Crystals of space group Imm2: bulk modulus, transverse speed of sound and maximum zone-centre phonon frequency without LO shift

We calculated bulk modulus, transverse speed of sound and maximum zone-centre phonon frequency without LO shift for 7 crystals of space group Imm2 with PET-OMat-S, using UPET. The table gives the results. Unlike the other columns, the mean atomic mass comes from the formula alone.

| crystal | bulk modulus (GPa) | transverse speed of sound (km/s) | max. phonon at Γ, no LO shift (cm⁻¹) | mean atomic mass (u) |
|---|---|---|---|---|
| TaNbAl2O8 | 205.6 | 3.834 | 841.1 | 38 |
| Hf2MoCN2 | 256.8 | 3.408 | 658.5 | 82 |
| HfMoN2 | 282.0 | 3.691 | 574.7 | 76 |
| Al4GaAs5 | 65.2 | 3.200 | 355.8 | 55 |
| GaIn4As2P3 | 56.2 | 2.522 | 315.4 | 77 |
| GaIn2SbAs2 | 47.0 | 2.212 | 230.8 | 95 |
| YZnCu | 69.4 | 1.754 | 193.6 | 73 |

The transverse speed of sound is highest for TaNbAl2O8, at 3.834 km/s, and lowest for YZnCu, at 1.754 km/s. Crystals with a higher maximum zone-centre phonon frequency without LO shift mostly have a higher transverse speed of sound. One exception is Hf2MoCN2 compared with HfMoN2: its maximum zone-centre phonon frequency without LO shift is higher (658.5 cm⁻¹ against 574.7 cm⁻¹), but its transverse speed of sound is lower (3.408 km/s against 3.691 km/s).